We calculated the maximum gap near the Fermi level, substitution energy, change in volume per atom and distance to the site's neighbours of 11 phosphorus-doped crystals using PBEsol as implemented in the unnamed code, and the results are collected in the following table.

```
crystal     crystal structure                                                                defect  max. gap near the Fermi level (eV)  substitution energy (eV)  change in volume (%)  mean distance to neighbours (Å)
SrCa4O5                  C2/m                                             P-doped, cell of 30 atoms                                2.00                     7.140                 4.970                             2.67
WPbO4                  I4_1/a                                             P-doped, cell of 24 atoms                                1.15                     5.628                 4.565                             2.29
VTlO3                    Pbcm                                             P-doped, cell of 40 atoms                                0.95                     4.646                 2.091                             2.24
BiVO4                  I4_1/a                                             P-doped, cell of 24 atoms                                1.65                     0.763                 0.719                             2.48
BeCd3S4                 P-43m                                             P-doped, cell of 32 atoms                                1.34                     2.457                 0.107                             2.15
SiC                  wurtzite  P-doped, −0.75% biaxial strain in the (0001) plane, cell of 36 atoms                                2.02                     2.219                -0.309                             1.82
AlAs                 wurtzite                                             P-doped, cell of 48 atoms                                1.65                    -0.251                -0.462                             2.39
MgHgTeSe                  R3m                                             P-doped, cell of 28 atoms                                0.37                     1.774                -1.311                             2.47
Nb2FePtSn2              I-42d                                             P-doped, cell of 24 atoms                                0.56                     0.131                -1.925                             2.76
AlAgTe2                 I-42d                                             P-doped, cell of 32 atoms                                1.13                     0.881                -2.321                             2.37
Ag3SeNO3                  R3c                                             P-doped, cell of 32 atoms                                0.68                    -5.034                -2.468                             1.58
```

Among the crystals in the table, P-doped SrCa4O5 has the highest substitution energy (7.140 eV), whereas P-doped Ag3SeNO3 has the lowest (-5.034 eV). Across the table, the change in volume per atom generally follows the substitution energy: where the substitution energy is higher, the change in volume per atom is usually larger too. This trend does not hold for every pair, however. Of P-doped AlAgTe2 and P-doped AlAs, P-doped AlAgTe2 has the higher substitution energy (0.881 eV against -0.251 eV), yet its change in volume per atom (-2.321 %) is smaller than that of P-doped AlAs (-0.462 %). All defects are neutral, and their energies refer to atoms exchanged with the pure elements.